### Elastic constant C13 and bulk modulus for a set of crystals of 5 elements

For this exercise we took 11 crystals of 5 elements and calculated their elastic constant C13 and bulk modulus with MACE-MPA-0, using MACE. The results are in the table.

```
crystal         structure  C13 (GPa)  bulk modulus (GPa)
Ba4TaNbAl2O12      I4/mmm         98                 146
Ba2LaVCu2O8        P4/mmm         57                 104
Mg2Zn2Ge3SnO12         R3         78                 155
AlGa2SbAs2N2         P3m1         41                  61
MgHfZnSiO6             R3         67                 147
BaSrZrPbO6       P4_2/mmc         69                 128
HfNbSiGeO8          I-4m2        142                 205
BaSrCuTeO2         P4/mmm         28                  59
TiCoNiSnO6             R3        115                 175
Sc2AlGa3P5N          P31m         61                  67
ScAl2CNO             R-3m         95                 184
```

Next we compared the bulk modulus with the elastic constant C13. Crystals with a higher bulk modulus mostly had a higher elastic constant C13 as well, though not in every case. The trend did not hold for every pair. Mg2Zn2Ge3SnO12 had the higher bulk modulus (155 GPa against 146 GPa), yet its elastic constant C13 (78 GPa) was lower than that of Ba4TaNbAl2O12 (98 GPa). The elastic constant C13 was highest for HfNbSiGeO8 at 142 GPa and lowest for BaSrCuTeO2 at 28 GPa.